Calculated density of states near the Fermi level and net spin moment per atom for single layers

We calculated the density of states near the Fermi level and net spin moment per atom of 11 single layers with PBEsol. The runs were done in VASP. The table below collects the results.

\begin{tabular}{lrr}
\hline
crystal & DOS within 0.2 eV of the Fermi level (states/eV per atom) & net moment per atom (μB) \\
\hline
CrS2 & 0.926 & 0.675 \\
NiBiSbTe4 & 0.717 & 0.000 \\
VSbP2Cl2 & 0.630 & 0.264 \\
ZrVTeSe3 & 0.562 & 0.204 \\
CrPbTe3 & 0.461 & 0.564 \\
NiIF & 0.436 & 0.583 \\
MgCuBr3Cl & 0.417 & 0.145 \\
IrMoS4 & 0.374 & 0.160 \\
FeNiO4 & 0.365 & 0.333 \\
TaCrTe4 & 0.359 & 0.435 \\
CrCoS2I2 & 0.290 & 0.483 \\
\hline
\end{tabular}

At 0.675 μB, CrS2 shows the largest net spin moment per atom of the set. NiBiSbTe4 shows the smallest, with 0.000 μB. We find no clear trend between the density of states near the Fermi level and the net spin moment per atom.